I run r2SCAN calculations in VASP 6.6.1 for 11 films that contain gallium, and the table shows the resulting band gap, electron affinity, surface energy and mean nearest-neighbour distance.

| crystal | crystal structure | film | band gap (eV) | electron affinity (eV) | surface energy (J/m²) | mean nearest-neighbour distance (Å) |
|---|---|---|---|---|---|---|
| GaBN2(11-20) | P3m1 | 8.6 Å | 2.4 | 2.9 | 0.6 | 1.60 |
| AlGa3As3P(010) | Cm | 4.0 Å | 2.1 | 3.6 | 0.6 | 2.35 |
| AlGa2As2P(010) | Cm | 7.9 Å | 1.4 | 4.0 | 0.8 | 2.37 |
| Ga2GeS(110) | I-42d | 15.8 Å | 1.2 | 3.9 | 0.7 | 2.40 |
| AlGa2As3(110) | Cmc2_1 | 11.8 Å | 1.6 | 3.8 | 0.7 | 2.42 |
| GaAlAs2(11-20) | R3m | 10.0 Å | 1.1 | 4.3 | 0.8 | 2.44 |
| Al3GaBiAs3(11-20) | R3m | 8.3 Å | 1.1 | 4.0 | 0.6 | 2.47 |
| Ga4CdSb4S(11-20) | R3m | 8.6 Å | 1.1 | 3.9 | 0.5 | 2.56 |
| AlGa2Sb3(100) | I-4m2 | 6.6 Å | 0.3 | 4.7 | 0.6 | 2.66 |
| Al2GaSb3(010) | Imm2 | 6.5 Å | 0.3 | 4.7 | 0.7 | 2.67 |
| GaTlTe2(100) | I4/mcm | 4.2 Å | 1.1 | 4.3 | 0.2 | 2.85 |

The electron affinity and the band gap mostly run against each other. A larger electron affinity usually comes with a smaller band gap. AlGa2As2P(010) and Ga4CdSb4S(11-20) go against this: AlGa2As2P(010) has the larger electron affinity (4.0 eV against 3.9 eV), yet its band gap is larger, 1.4 eV against 1.1 eV. Averaged over the crystals that contain antimony, 3 in all, the electron affinity is 4.4 eV. For the rest it is 3.9 eV.